Calculated work function and surface energy for films with (11-20) faces

The table lists the work function and surface energy of 6 films with (11-20) faces. We calculate all values with PBE in Quantum ESPRESSO.

```
crystal,crystal structure,film,work function (eV),surface energy (J/m²)
Cu2Pt(11-20),P-3m1,6.7 Å,4.724,1.8
TiSi3C4(11-20),P3m1,4.7 Å,4.612,2.4
VWN2(11-20),P-6m2,5.7 Å,4.516,2.5
AlNiCu(11-20),P3m1,6.7 Å,4.437,1.5
TaS(11-20),WC type,9.8 Å,3.999,1.1
CaGe2(11-20),CdI2 type,6.1 Å,3.955,0.7
```

- At 4.724 eV, the work function of Cu2Pt(11-20) is the largest work function in the table. The smallest work function belongs to CaGe2(11-20), with 3.955 eV.
- The work function and the surface energy mostly rise together: a larger work function usually comes with a higher surface energy.
- Compared with VWN2(11-20), Cu2Pt(11-20) goes against the trend. It has a larger work function, 4.724 eV instead of 4.516 eV, and still its surface energy of 1.8 J/m² is lower than the 2.5 J/m² of VWN2(11-20).